Crystals of three elements: minimum direct gaps

This table covers 11 crystals of three elements. Their minimum direct gaps were calculated with PBE0 using VASP 6.6.1. Structural relaxation preceded these calculations and was done with rev-vdW-DF2. Unlike the other columns, the mean atomic mass requires no calculation beyond the formula.

| crystal | structure | mean atomic mass (u) | minimum direct gap (eV) |
|---|---|---|---|
| W2Te3Se | P3m1 | 138 | 2.01 |
| Pb2SeS | Amm2 | 131 | 2.09 |
| Sc4PbTe7 | P-3m1 | 107 | 2.32 |
| Sc4CdTe7 | P-3m1 | 99 | 2.64 |
| Sn3Se5S | P3m1 | 87 | 2.17 |
| CdSe4S | Pmn2_1 | 77 | 2.08 |
| CdSn3O4 | C2/m | 67 | 2.65 |
| Sn2OF2 | C2/m | 58 | 4.16 |
| ZnSnO2 | P4mm | 54 | 3.40 |
| MgSnO2 | P4/nmm | 44 | 3.49 |
| MnPS3 | C2/m | 36 | 3.58 |

The mean atomic mass and the minimum direct gap mostly move in opposite directions in this table. Against the trend, Sc4PbTe7 combines a higher mean atomic mass than CdSe4S (107 u versus 77 u) with a larger minimum direct gap (2.32 eV versus 2.08 eV). In the comparison of Sn2OF2 with MgSnO2, too, the tendency does not hold. With 58 u, Sn2OF2 has the higher mean atomic mass of the two (MgSnO2: 44 u), yet its minimum direct gap of 4.16 eV is larger than the 3.49 eV found for MgSnO2. Averaged over the 4 crystals that contain selenium, the minimum direct gap is 2.09 eV, against 3.18 eV for the rest. The minimum direct gap ranges from 2.01 eV for W2Te3Se to 4.16 eV for Sn2OF2.